Volume per atom and density of crystals of space group P2_1/m that contain sulfur

I calculated the volume per atom and density of 20 crystals of space group P2_1/m that contain sulfur with PBEsol, running GPAW 26.7.0, and set out the values in the table below. The column of mean atomic masses stands apart from the others: its values follow from the composition alone.

| crystal | volume per atom (Å³) | density (g/cm³) | mean atomic mass (u) |
|---|---|---|---|
| AlBiS3 | 23.009 | 4.794 | 66.4 |
| Sn2SeS | 24.609 | 5.878 | 87.1 |
| AgBiSeS | 22.476 | 7.903 | 107.0 |
| NaHS | 16.497 | 1.881 | 18.7 |
| GaBiS3 | 25.669 | 4.850 | 75.0 |
| Cs2HfS3 | 28.503 | 5.248 | 90.1 |
| InBiS3 | 24.774 | 5.630 | 84.0 |
| Al6S7 | 17.805 | 2.771 | 29.7 |
| AgSbSeS | 21.487 | 6.582 | 85.2 |
| BaCSNCl | 22.650 | 3.385 | 46.2 |
| CsLuSeS | 28.428 | 6.117 | 104.7 |
| ZrHfS4 | 19.465 | 5.658 | 66.3 |
| Rb2Li2SeS | 24.389 | 3.357 | 49.3 |
| KHS | 22.057 | 1.811 | 24.1 |
| AgAsSeS | 19.350 | 6.304 | 73.5 |
| AgBi2S3Cl | 22.544 | 6.918 | 93.9 |
| SnPbTeS | 28.055 | 7.185 | 121.4 |
| PbSO3 | 14.463 | 6.596 | 57.5 |
| In2BiSbSe2S2 | 25.243 | 6.434 | 97.8 |
| AgBi2S3Br | 23.290 | 7.149 | 100.3 |

Of the crystals in the table, AgBiSeS has the highest density, 7.903 g/cm³, and KHS the lowest, 1.811 g/cm³. I find that density and mean atomic mass tend to rise together: where the density is higher, the mean atomic mass is usually higher as well. A counterexample: PbSO3 (density 6.596 g/cm³, mean atomic mass 57.5 u) and Cs2HfS3 (density 5.248 g/cm³, mean atomic mass 90.1 u). The density of PbSO3 is higher, yet its mean atomic mass is lower. The lower density of Cs2HfS3 compared with PbSO3 comes entirely from the space its atoms occupy. Its volume per atom is 28.503 Å³, whereas that of PbSO3 is 14.463 Å³, and this outweighs the heavier atoms of Cs2HfS3. The series AlBiS3 4.794 g/cm³, GaBiS3 4.850 g/cm³, InBiS3 5.630 g/cm³ differs in a single element, taken from successive rows of one group, and the density grows steadily along it. I have separated the 5 crystals that contain silver from the rest. Their mean density is 6.971 g/cm³, against 4.773 g/cm³ for the others.